Using PBEsol in Quantum ESPRESSO 7.5, we calculated the density of states near the Fermi level and volume per atom of 12 crystals that contain tantalum, and the results are listed below. The column for mean atomic mass is taken from the formula of each crystal, not from the calculations.

```
crystal     structure  mean atomic mass (u)  DOS within 0.2 eV of the Fermi level (states/eV per atom)  volume per atom (Å³)
SrCaTa2O6        Amm2                  58.6                                                       0.25                11.977
BaSrTa2O6        Amm2                  68.3                                                       0.24                13.201
Ti2Ta3C5         C2/m                  69.9                                                       0.30                10.549
Ta2Nb3CN4          Cm                  70.9                                                       0.32                10.742
TaNb3P4          C2/m                  72.9                                                       0.70                15.890
ZrTa3C4          R-3m                  85.3                                                       0.28                11.323
TaWMoP3          P3m1                  92.3                                                       0.45                14.580
TaVGe2           Pmm2                  94.3                                                       0.52                15.260
TaV              Cmmm                 115.9                                                       1.63                15.496
TaCd3      Cu3Au type                 129.5                                                       0.35                18.765
Ta2Co          I4/mcm                 140.3                                                       0.83                15.046
Ta2W             Fmmm                 181.9                                                       0.92                16.863
```

Of all entries, TaV has the highest density of states near the Fermi level at 1.63 states/eV per atom, and BaSrTa2O6 has the lowest density of states near the Fermi level at 0.24 states/eV per atom. On the whole, density of states near the Fermi level and mean atomic mass go together here: where the density of states near the Fermi level is higher, the mean atomic mass is usually higher too. Exceptions exist. Take TaNb3P4: its density of states near the Fermi level, 0.70 states/eV per atom, is higher than that of TaCd3, 0.35 states/eV per atom. Yet its mean atomic mass, 72.9 u, is lower than that of TaCd3, 129.5 u. The same happens with Ta2Nb3CN4 and ZrTa3C4: Ta2Nb3CN4 has a higher density of states near the Fermi level than ZrTa3C4 (0.32 states/eV per atom vs. 0.28 states/eV per atom) but a lower mean atomic mass (70.9 u vs. 85.3 u). A mean density of states near the Fermi level of 0.30 states/eV per atom applies to the 3 crystals that contain carbon, against 0.65 states/eV per atom for all other entries.